# Comparison of crystals of space group I-4m2 by calculated volume per atom, effective hole mass and minimum direct gap

Calculations with LDA in GPAW 26.7.0 were carried out for 15 crystals of space group I-4m2. The resulting volume per atom, effective hole mass and minimum direct gap are summarized in the table.

```
crystal,volume per atom (Å³),hole mass (mₑ),minimum direct gap (eV)
MgCd2Te2S,29.22,0.26,1.07
Al3SbAs2,24.28,0.21,1.17
Al2GaSbAs2,24.27,0.16,0.97
Al2InSbP2,24.13,0.21,0.93
BeCd2Se3,23.11,0.22,1.01
Al3As2P,21.58,0.27,1.70
AlGa2As2P,21.57,0.17,1.29
Al3AsP2,20.82,0.31,1.73
Al2GaP3,20.09,0.30,1.70
Al2InP2N,17.24,0.20,0.34
AlGa2P2N,16.81,0.26,0.63
ZrTiO4,12.37,2.54,2.57
HfTiO4,12.33,2.36,2.54
HfGeO4,12.03,3.79,3.50
YTaSiGeO8,11.19,2.44,3.77
```

Crystals with a larger effective hole mass tend to have a smaller volume per atom. The tendency does not hold for MgCd2Te2S and AlGa2As2P. With an effective hole mass of 0.26 mₑ, MgCd2Te2S exceeds AlGa2As2P (0.17 mₑ), but its volume per atom, 29.22 Å³, is larger than that of AlGa2As2P, 21.57 Å³. Values of the volume per atom range from 11.19 Å³ for YTaSiGeO8 to 29.22 Å³ for MgCd2Te2S. When the table is divided into the 4 crystals that contain oxygen and the others, mean volumes per atom of 11.98 Å³ and 22.10 Å³ are found, respectively.